**Calculated transverse speed of sound, longitudinal speed of sound, minimum optical phonon frequency and bulk modulus of crystals of four elements**

We calculated the transverse speed of sound, longitudinal speed of sound, minimum optical phonon frequency and bulk modulus of 13 crystals of four elements with PET-OMAD-S+D3(BJ) in UPET 0.3.1 and list the results below.

```
crystal            transverse speed of sound (km/s)  longitudinal speed of sound (km/s)  min. optical phonon at Γ (cm⁻¹)  bulk modulus (GPa)
In4GeP2Te (I-42m)                              2.01                                 3.9                             43.2               54.80
AlInBiP (Pm)                                   1.83                                 3.8                             20.8               56.19
In2Cu2SeS3 (C2)                                1.99                                 4.4                             57.5               75.76
Al4Ga3As6N (R3m)                               2.28                                 4.9                             32.4               78.35
YInB2N4 (R3m)                                  3.25                                 5.5                             69.5               89.13
LiInW2O8 (P2)                                  2.58                                 4.9                             84.7              117.04
GaBiTeO6 (P312)                                2.94                                 5.6                            103.0              142.42
ScAl3In4N8 (Pm)                                3.30                                 6.6                             65.4              160.34
YScAl2N4 (P-42m)                               3.37                                 7.5                            132.8              162.90
GaBiSO6 (P312)                                 3.28                                 6.2                             96.3              166.37
ScAl2GaN4 (P-42m)                              4.25                                 8.3                            200.9              182.97
YSc5GaN7 (Cm)                                  5.20                                 8.6                            109.7              197.03
Sc2AlInN4 (Cm)                                 4.90                                 8.2                            162.8              203.77
```

Ordered by bulk modulus, the crystals fall roughly into the same order of minimum optical phonon frequency. Compared with LiInW2O8, ScAl3In4N8 has a higher bulk modulus (160.34 GPa against 117.04 GPa) but a lower minimum optical phonon frequency (65.4 cm⁻¹ against 84.7 cm⁻¹), contrary to the trend. Of the crystals listed, 5 contain scandium. Their minimum optical phonon frequency averages 134.3 cm⁻¹, that of the others 63.4 cm⁻¹.

These calculations say nothing about whether each crystal can be made. Some of them exist only on paper.